Below are 14 films that contain silver with their surface energy, density of states near the Fermi level and work function, each calculated in GPAW using PBE.

| crystal | crystal structure | film | surface energy (J/m²) | DOS within 0.2 eV of the Fermi level (states/eV per atom) | work function (eV) |
|---|---|---|---|---|---|
| Al3CoNiAg(11-20) | P3m1 | 4.2 Å | 1.282 | 0.83 | 4.6 |
| Al2CuAg2(010) | Immm | 3.9 Å | 1.062 | 0.54 | 4.1 |
| Li2Ag5(100) | C2/m | 14.6 Å | 0.726 | 0.28 | 3.9 |
| In4CuAg(100) | I422 | 13.7 Å | 0.545 | 0.45 | 4.0 |
| Ag2F(11-20) | CdI2 type | 4.6 Å | 0.625 | 0.24 | 4.4 |
| Ti3Ag(111) | Cu3Au type | 7.1 Å | 1.684 | 1.67 | 4.2 |
| AgAu(11-20) | WC type | 4.4 Å | 1.001 | 0.28 | 4.8 |
| NiCuAgSn(110) | F-43m | 6.7 Å | 0.891 | 0.52 | 4.6 |
| CuAg2Sn(010) | P2_1/m | 9.3 Å | 0.626 | 0.28 | 4.5 |
| CoAg(11-20) | R-3m | 6.8 Å | 1.082 | 1.07 | 4.3 |
| Cu2AgSn(100) | Ama2 | 4.4 Å | 0.748 | 0.46 | 4.3 |
| SrCoAgAs2(100) | P4/nmm | 8.7 Å | 0.809 | 0.69 | 3.8 |
| AgAs2(001) | Pnnm | 4.5 Å | 0.603 | 0.56 | 4.1 |
| TiAg(100) | P4/nmm | 5.8 Å | 1.574 | 1.13 | 3.6 |

Crystals with a higher density of states near the Fermi level tend to have a higher surface energy as well. Compare AgAs2(001) with AgAu(11-20): the density of states near the Fermi level of AgAs2(001) is higher at 0.56 states/eV per atom (against 0.28 states/eV per atom), but its surface energy of 0.603 J/m² is lower than the 1.001 J/m² of AgAu(11-20). Of all entries, Ti3Ag(111) has the highest density of states near the Fermi level, 1.67 states/eV per atom, and Ag2F(11-20) the lowest, 0.24 states/eV per atom.